### Debye temperature, shear modulus and elastic constant C44 of crystals that contain barium from calculation

Below are 20 crystals that contain barium. Their Debye temperature, shear modulus and elastic constant C44 come from MACE-MPA-0 calculations carried out in MACE.

```
crystal               elastic Debye temperature (K)  shear modulus (GPa)  C44 (GPa)
BaBe3O4 (P-62c)                               593.4                 68.1         48
BaSrHfTiO6 (F-43m)                            529.1                 97.5         96
BaCaSn2O6 (Fm-3m)                             515.0                 85.3         80
Ba2TiTaO6 (Fm-3m)                             478.6                 86.9         91
Ba2SrNb3O9 (P-3m1)                            470.6                 72.0         87
Ba2GaSbO6 (P4/mmm)                            465.1                 77.1         87
Ba4Sn5PbO15 (P4/mmm)                          454.1                 81.8         80
Ba2MgTeO6 (Fm-3m)                             436.2                 62.6         84
Ba2YTaO6 (P4/mmm)                             426.0                 70.2         55
BaSrHfTaO6 (F-43m)                            421.4                 75.2         61
BaAl2PbO6 (P4/mmm)                            393.9                 50.2         64
BaCaTa2O6 (P4/mmm)                            389.4                 60.0         33
BaSnO3 (R-3)                                  304.1                 32.7         29
BaPdSiGe2 (I4mm)                              263.4                 31.2         37
BaYAu2O5 (P4/mmm)                             238.3                 26.1         11
K2BaS2 (P-3m1)                                216.3                 12.3         14
Ba3SnO (Pm-3m)                                216.1                 24.1         24
BaPbSO6 (F-43m)                               214.8                 14.2          7
Ba2HfTe4 (I4/mmm)                             169.6                 17.6         13
Ba2Te3 (I4_1md)                               145.5                 12.2          9
```

A higher shear modulus tends to go with a higher elastic constant C44 in this table. The tendency does not hold for BaSrHfTaO6 and Ba2MgTeO6. Although BaSrHfTaO6 has the higher shear modulus, 75.2 GPa compared with 62.6 GPa, its elastic constant C44 of 61 GPa is lower than the 84 GPa of Ba2MgTeO6. The elastic constant C44 ranges from 7 GPa for BaPbSO6 to 96 GPa for BaSrHfTiO6. A mean elastic constant C44 of 59 GPa holds for the 16 crystals that contain oxygen, against 18 GPa for the rest.